For 18 crystals of three elements I ran r2SCAN calculations in VASP to get the formation energy and mean nearest-neighbour distance. The values are in the table.

```
crystal    structure  formation energy (eV/atom)  mean nearest-neighbour distance (Å)
Y2Br3N          Ibam                      −2.187                                2.584
Hf3Nb2N5        R-3m                      −1.660                                2.229
HfTiSe4         P2_1                      −1.246                                2.582
YAuGe         P6_3mc                      −0.941                                2.735
CsAgO           Cmcm                      −0.862                                2.362
NbV2B6          R-3m                      −0.729                                1.939
WMo7N8            Cm                      −0.520                                2.150
Sn5Se3S2        C2/m                      −0.400                                2.933
GaSiP            R3m                      −0.320                                2.325
TaCo2Ir       P4/mmm                      −0.307                                2.626
Ti3BeGa2       P-3m1                      −0.295                                2.638
TiVGe2          Pmm2                      −0.280                                2.645
Ga3BAs4         P3m1                      −0.201                                2.311
Ga3SbAs4        P3m1                      −0.190                                2.490
AgAu2Sn        P-6m2                       0.000                                2.780
Si5Ge6Sn3        R3m                       0.096                                2.456
Zn3Sb2P4       P-43m                       0.188                                2.561
Cr6GeSn        P-6m2                       0.402                                2.447
```

The formation energy runs from −2.187 eV/atom for Y2Br3N up to 0.402 eV/atom for Cr6GeSn. I find no clear relation between the mean nearest-neighbour distance and the formation energy in this table. Mean formation energy: −1.456 eV/atom over the 3 crystals that contain nitrogen, −0.339 eV/atom over all others. HfTiSe4 and Zn3Sb2P4 have nearly the same mean nearest-neighbour distance (2.582 Å and 2.561 Å), but clearly different formation energies (−1.246 eV/atom and 0.188 eV/atom).